The table below gives the ionisation energy and effective electron mass for 7 single layers. All values were obtained from r2SCAN+rVV10 calculations carried out in VASP 6.6.1. All calculations were performed on structures that had previously been relaxed with rev-vdW-DF2.

| crystal | ionisation energy (eV) | electron mass (mₑ) |
|---|---|---|
| CrSiTe3 | 5.2 | 0.36 |
| BN | 6.0 | 0.93 |
| NiH2O2 | 2.9 | 0.70 |
| MnSnP2S6 | 5.8 | 1.27 |
| Tl2O | 5.0 | 0.15 |
| CrClO | 6.4 | 1.18 |
| Sn2BiSb3Te8 | 5.0 | 0.12 |

For the majority of entries, a crystal whose effective electron mass is larger than that of another also has a higher ionisation energy. Comparing NiH2O2 and Tl2O shows a deviation from this behaviour, since NiH2O2 combines a larger effective electron mass (0.70 mₑ against 0.15 mₑ) with an ionisation energy that is lower (2.9 eV against 5.0 eV). Of all entries, the ionisation energy is highest for CrClO, at 6.4 eV, and lowest for NiH2O2, at 2.9 eV.